Calculated electron affinity, ionisation energy and band gap of films with (010) faces that contain germanium

Listed here are 11 films with (010) faces that contain germanium with their electron affinity, ionisation energy and band gap. The values were calculated with PBE, using CP2K 2026.2. Structural relaxation had been carried out earlier with PBEsol.

```
crystal,crystal structure,film,electron affinity (eV),ionisation energy (eV),band gap (eV)
Ge2Sb2Te5(010),Cm,12.0 Å,4.144,4.5,0.41
Ge2SiN4(010),P2_1/m,6.0 Å,4.750,6.2,1.48
Sc2GeTe2Se2(010),Imm2,5.7 Å,4.176,4.9,0.77
Ge4Sn2Te3Se3(010),Cm,6.3 Å,4.136,4.6,0.51
Si3Ge(010),Pmn2_1,"7.8 Å, H-capped",3.502,4.8,1.25
SiGe(010),Cm,"5.9 Å, H-capped",3.277,4.8,1.50
GeSnTe2(010),Cm,8.6 Å,4.037,4.5,0.51
SiGeO4(010),P2_1/c,6.5 Å,5.620,8.6,3.01
Si2Ge2H(010),–,"13 Å, H-capped, H at the surface",3.884,4.4,0.53
Si2Ge3Sn(010),Cm,"8.1 Å, H-capped",3.113,4.3,1.17
Ag2GeS3(010),Cmc2_1,10.4 Å,4.649,5.6,0.96
```

- At one end of the range stands SiGeO4(010), with an electron affinity of 5.620 eV. At the other stands Si2Ge3Sn(010), with 3.113 eV.
- As a rule, though not without exceptions, the crystals whose electron affinity is larger also have the higher ionisation energy.
- The tendency does not hold for Ge2Sb2Te5(010) and Si3Ge(010). With an electron affinity of 4.144 eV, Ge2Sb2Te5(010) exceeds Si3Ge(010) (3.502 eV), while its ionisation energy of 4.5 eV is lower than the 4.8 eV of Si3Ge(010).